We calculated densities of states near the Fermi level for 13 crystals that contain gallium with LDA, using SIESTA 5.4.2, and put the results in the table below. The geometries come from an earlier relaxation with PBE+D3(BJ). The mean atomic mass follows directly from the chemical formula, so no calculation was needed for it.

<table>
<tr><th>crystal</th><th>structure</th><th>mean atomic mass (u)</th><th>DOS within 0.2 eV of the Fermi level (states/eV per atom)</th></tr>
<tr><td>Ga2TeSe</td><td>Cm</td><td>87</td><td>0.016</td></tr>
<tr><td>Ga3InTe4</td><td>P3m1</td><td>104</td><td>0.020</td></tr>
<tr><td>GaTlTeSe</td><td>R3m</td><td>120</td><td>0.118</td></tr>
<tr><td>GaB3P2N2</td><td>P3m1</td><td>24</td><td>0.183</td></tr>
<tr><td>Ga4As2PN</td><td>Pmm2</td><td>59</td><td>0.201</td></tr>
<tr><td>Ga2PN</td><td>P3m1</td><td>46</td><td>0.220</td></tr>
<tr><td>Ga2TeSe2</td><td>R3m</td><td>85</td><td>0.288</td></tr>
<tr><td>Ga2Ag2Se3S</td><td>P3m1</td><td>78</td><td>0.308</td></tr>
<tr><td>GaAgTeSe</td><td>P-6m2</td><td>96</td><td>0.341</td></tr>
<tr><td>Ga5Te3S2</td><td>I4/mmm</td><td>80</td><td>0.347</td></tr>
<tr><td>GaAgSeS</td><td>Pm</td><td>72</td><td>0.362</td></tr>
<tr><td>GaAgTeSe</td><td>P3m1</td><td>96</td><td>0.432</td></tr>
<tr><td>TaGaTe4</td><td>P2/m</td><td>127</td><td>0.518</td></tr>
</table>

There's no obvious trend connecting density of states near the Fermi level with mean atomic mass in these data. Averaged over the 4 crystals that contain silver, density of states near the Fermi level comes to 0.361 states/eV per atom. For all the others it's 0.212 states/eV per atom. The range of density of states near the Fermi level runs from 0.016 states/eV per atom for Ga2TeSe up to 0.518 states/eV per atom for TaGaTe4.